Using r2SCAN as implemented in VASP, the effective electron mass and minimum direct gap of 8 crystals that contain selenium were calculated. The results are shown below. All structures used here had first been relaxed with LDA. The mean atomic mass is included for comparison. It follows from the formula and was not calculated.

```
crystal	structure	electron mass (mₑ)	minimum direct gap (eV)	mean atomic mass (u)
Cs2YAsSe	P-6m2	0.26	0.4	101.72
Sc2SeS2	I-4m2	0.29	0.8	46.60
Mg6ZnCdSe8	Cmmm	0.27	0.8	59.71
Sc2SeO2	I-4m2	0.27	1.3	40.18
BiSeI	Pnma	0.28	1.8	138.28
MgPbSe2	R3m	0.48	1.9	97.36
BiSeBr	Pnma	0.30	2.0	122.62
BiSeCl	Pnma	0.33	2.1	107.80
```

At 0.48 mₑ, the effective electron mass of MgPbSe2 is the largest listed here. The smallest value, 0.26 mₑ, is that of Cs2YAsSe. Taken as a whole, the table shows a tendency for the minimum direct gap to be larger in crystals whose effective electron mass is larger.

For Sc2SeS2 (effective electron mass 0.29 mₑ, minimum direct gap 0.8 eV) and Sc2SeO2 (effective electron mass 0.27 mₑ, minimum direct gap 1.3 eV), the tendency fails: the larger effective electron mass belongs to Sc2SeS2, yet its minimum direct gap is smaller. The series BiSeCl 0.33 mₑ, BiSeBr 0.30 mₑ, BiSeI 0.28 mₑ replaces one element by the next heavier one in its group, and the effective electron mass decreases each time.